### Computed values: ionisation energy, electron affinity and band gap of films that contain gallium

Here we look at 10 films that contain gallium. For each one, the table gives the ionisation energy, electron affinity and band gap as calculated with PBE using GPAW 26.7.0.

| crystal | crystal structure | film | ionisation energy (eV) | electron affinity (eV) | band gap (eV) |
|---|---|---|---|---|---|
| GaAlN2(10-10) | R-3m | 4.3 Å | 4.0 | 3.690 | 0.3 |
| Ga3BiAs2(100) | I-4m2 | 8.5 Å | 4.3 | 4.028 | 0.3 |
| GaAlAs2(100) | P-4m2 | 6.1 Å | 5.2 | 4.852 | 0.3 |
| Ga5Bi2Sb3(110) | – | 11 Å, Bi at the surface | 4.1 | 3.797 | 0.3 |
| Al4GaAs5(100) | Imm2 | 6.1 Å | 5.3 | 4.949 | 0.3 |
| LiGaAsI(11-20) | R3m | 10.4 Å | 5.0 | 3.964 | 1.0 |
| GaSb(10-10) | wurtzite | 3.8 Å | 5.0 | 3.792 | 1.2 |
| AlGa3InAs5(010) | Cm | 4.1 Å | 5.3 | 3.649 | 1.7 |
| GaInAs2(11-20) | P3m1 | 4.2 Å | 5.4 | 3.650 | 1.8 |
| AlGa2N3(010) | Imm2 | 19.1 Å | 5.9 | 3.823 | 2.0 |

One trend stands out: when the ionisation energy is higher, the band gap is in most cases larger too. Not every pair follows it. Compare Al4GaAs5(100) and LiGaAsI(11-20): the ionisation energy of Al4GaAs5(100) is 5.3 eV, that of LiGaAsI(11-20) is 5.0 eV, but for the band gap we find 0.3 eV for Al4GaAs5(100) and 1.0 eV for LiGaAsI(11-20), so the band gap of Al4GaAs5(100) is smaller.